This table lists the elastic constant C11 and formation energy of 14 crystals of space group P3m1. All values were calculated with SevenNet-0 in SevenNet 0.13.0.

```
crystal	C11 (GPa)	formation energy (eV/atom)
Ge2Sn4Te5Se	51.71	-0.26
SiGe11	70.22	0.00
MgAg	73.48	-0.09
MgZn2Cd3Se2S4	75.76	-0.77
Zn3HgSe2S2	82.62	-0.59
In6AsP5	98.73	-0.21
AlGa5As5P	100.80	-0.38
InNiAg	118.60	0.01
ScGaIn4N6	191.25	-0.30
MnCo9PdPt	266.72	0.01
NiCuRh	310.33	0.05
HfWC	345.26	-0.45
SiC	390.15	-0.28
NbW2CN2	469.48	-0.26
```

Now compare formation energy and elastic constant C11. In this table there is no clear relation between them. Look at the 3 crystals that contain carbon. On average their elastic constant C11 is 401.63 GPa. For all the others it is 130.93 GPa. In this set, NbW2CN2 has the highest elastic constant C11: 469.48 GPa. Ge2Sn4Te5Se lies at the other end, with 51.71 GPa.

These results say nothing about whether each crystal can be made. A few of them are known only on paper.